Here we compare 6 crystals of three elements by their bulk modulus, band gap, elastic constant C44 and elastic constant C11. All values come from calculations with PBEsol in CP2K 2026.2.

| crystal | structure | bulk modulus (GPa) | band gap (eV) | C44 (GPa) | C11 (GPa) |
|---|---|---|---|---|---|
| VFeP | half-Heusler | 234.2 | 0.3 | 128 | 380.81 |
| SrMoO3 | cubic perovskite | 199.0 | 0.0 | 66 | 364.95 |
| LaLuO3 | P3m1 | 132.2 | 4.0 | 72 | 222.54 |
| Sc2GeTe4 | I-4m2 | 52.7 | 0.0 | 24 | 135.23 |
| Ge7Sn8C | F-43m | 49.4 | 0.0 | 34 | 75.54 |
| CsSrBr3 | cubic perovskite | 18.8 | 4.1 | 5 | 46.02 |

The bulk modulus does not follow the band gap in any clear way here.